The table below gives the defect formation energy and maximum gap near the Fermi level of 10 selenium vacancies, calculated with PBE+D3(BJ) in GPAW 26.7.0.

| crystal | crystal structure | defect | defect formation energy (eV) | max. gap near the Fermi level (eV) |
|---|---|---|---|---|
| Sb4Te3Se3 | Pm | Se vacancy (site 5 of 6), cell of 39 atoms | 1.605 | 0.2 |
| Ga8Te3Se3S2 | P3m1 | Se vacancy (site 2 of 3), cell of 47 atoms | 3.063 | 0.2 |
| GaIn3TeSe3 | P3m1 | Se vacancy (site 3 of 3), cell of 31 atoms | 2.375 | 0.3 |
| GeSn2Se6 | C2/m | Se vacancy (next to 2 Ge and 1 Sn), cell of 26 atoms | 0.879 | 0.3 |
| WSeS | Pm | Se vacancy (site 4 of 4), cell of 23 atoms | 2.982 | 0.3 |
| Sb2TeSe2 | R3m | Se vacancy (6-fold site), cell of 34 atoms | 1.904 | 0.4 |
| Ga3InSe2S2 | P3m1 | Se vacancy (site 2 of 2), cell of 31 atoms | 2.856 | 0.4 |
| Al4Se3S | P3m1 | Se vacancy (site 1 of 3), cell of 31 atoms | 3.227 | 0.7 |
| HfSeS | P2_1/m | Se vacancy, cell of 23 atoms | 3.417 | 1.1 |
| SiSe2 | Ibam | Se vacancy, cell of 35 atoms | 1.514 | 1.4 |

Across these entries, the maximum gap near the Fermi level and the defect formation energy vary without an evident pattern between them. The defects here carry no charge, and the energies assume exchange of atoms with the pure elements.